# Calculated density and minimum optical phonon frequency, crystals of four elements

For 9 crystals of four elements I ran PBEsol calculations in the unnamed plane-wave code. The table gives the resulting density and minimum optical phonon frequency.

| crystal | density (g/cm³) | min. optical phonon at Γ (cm⁻¹) |
|---|---|---|
| Sr2NbBiO6 (P4/mmm) | 6.3 | −209.7 |
| ZrHfW2N4 (I-4m2) | 13.4 | −194.8 |
| Sc3Al2InN6 (C2/m) | 5.1 | −144.7 |
| NaTlPb2I6 (P4/mmm) | 4.9 | −77.0 |
| NaLi3H8N4 (C2) | 1.3 | −52.0 |
| CaHgBiF (P4/nmm) | 8.6 | 19.2 |
| ZrTiMoN3 (I4mm) | 7.4 | 78.4 |
| Ba3Ti2SnO9 (Cmm2) | 6.5 | 89.2 |
| Sr2MgB2O6 (C2/m) | 4.3 | 104.8 |

Sr2MgB2O6 has the highest minimum optical phonon frequency in the table, 104.8 cm⁻¹. Sr2NbBiO6 has the lowest, −209.7 cm⁻¹. The density does not track the minimum optical phonon frequency here, as far as I can see. In this table I list a negative frequency where the mode is imaginary. An imaginary mode means the structure is not stable in this form.